### Crystals that contain oxygen: computed effective electron mass and formation energy

I calculated the effective electron mass and formation energy of 10 crystals that contain oxygen with PBEsol in VASP. The results are in the table.

```
crystal              electron mass (mₑ)  formation energy (eV/atom)
SiGe2SnO8 (P2)                    0.242                      -1.949
Ba2SnPbO6 (I4/m)                  0.332                      -2.076
Mg2Zn2SiSnO8 (Imm2)               0.276                      -2.163
LaNbSn2O6 (R-3)                   0.866                      -2.326
Sr2SO (R-3m)                      0.442                      -2.408
Sr2MgTeO6 (C2/m)                  0.440                      -2.439
SrSc2HfO6 (P4/mmm)                0.610                      -2.955
Sr3Hf2SnO9 (P4/mmm)               0.420                      -3.091
Sr2LaNbO6 (I4/m)                  0.854                      -3.099
Y2TaNbO8 (Immm)                   0.968                      -3.182
```

SiGe2SnO8 has the highest formation energy in the table (-1.949 eV/atom). The lowest formation energy belongs to Y2TaNbO8 (-3.182 eV/atom). There is a tendency for the effective electron mass to be smaller in crystals whose formation energy is higher. LaNbSn2O6 and Sr3Hf2SnO9 go against this. The formation energy of LaNbSn2O6 is higher (-2.326 eV/atom against -3.091 eV/atom), but its effective electron mass is larger (0.866 mₑ against 0.420 mₑ). Averaged over the 5 crystals that contain tin, the formation energy is -2.321 eV/atom, against -2.817 eV/atom for the rest.